For 13 films with (010) faces, we calculated the mean nearest-neighbour distance and surface energy with SevenNet-l3i5+D3(BJ), using SevenNet. The results are collected in the table below.

\begin{tabular}{lrrrr}
\hline
crystal & crystal structure & film & mean nearest-neighbour distance (Å) & surface energy (J/m²) \\
\hline
Sb4Te3Se3(010) & C2/m & 4.2 Å & 2.6777 & 0.4 \\
Os2P2NCl(010) & Pc & 5.6 Å & 2.0378 & 0.4 \\
Zn2SeS(010) & Pmc2\_1 & 6.7 Å & 2.3474 & 0.5 \\
Mg4TeSe3(010) & Cm & 10.7 Å & 2.5547 & 0.6 \\
AlIn2AsP2(010) & Cm & 10.3 Å & 2.4365 & 0.8 \\
Zn2CdO3(010) & Imm2 & 10.0 Å & 1.9809 & 1.1 \\
MgZn2O3(010) & Imm2 & 9.8 Å & 1.9391 & 1.2 \\
YTaO4(010) & C2/c & 11.1 Å & 1.9480 & 1.6 \\
Al2SiGeO7(010) & Cm & 7.8 Å & 1.7282 & 1.8 \\
SiO2(010) & Pna2\_1 & 10.6 Å & 1.6019 & 2.0 \\
ZnGeN2(010) & Pna2\_1 & 9.6 Å & 1.8716 & 2.1 \\
SiGeN2O(010) & Cm & 9.0 Å & 1.6953 & 2.2 \\
MgZnO2(010) & Cmmm & 11.7 Å & 1.9339 & 3.2 \\
\hline
\end{tabular}

Broadly, where the surface energy is higher, the mean nearest-neighbour distance is smaller. One departure concerns MgZnO2(010) and SiO2(010). With 3.2 J/m², MgZnO2(010) has a higher surface energy than SiO2(010) with 2.0 J/m², but its mean nearest-neighbour distance is larger: 1.9339 Å compared with 1.6019 Å. Looking at the mean nearest-neighbour distance, the largest value belongs to Sb4Te3Se3(010) (2.6777 Å) and the smallest to SiO2(010) (1.6019 Å).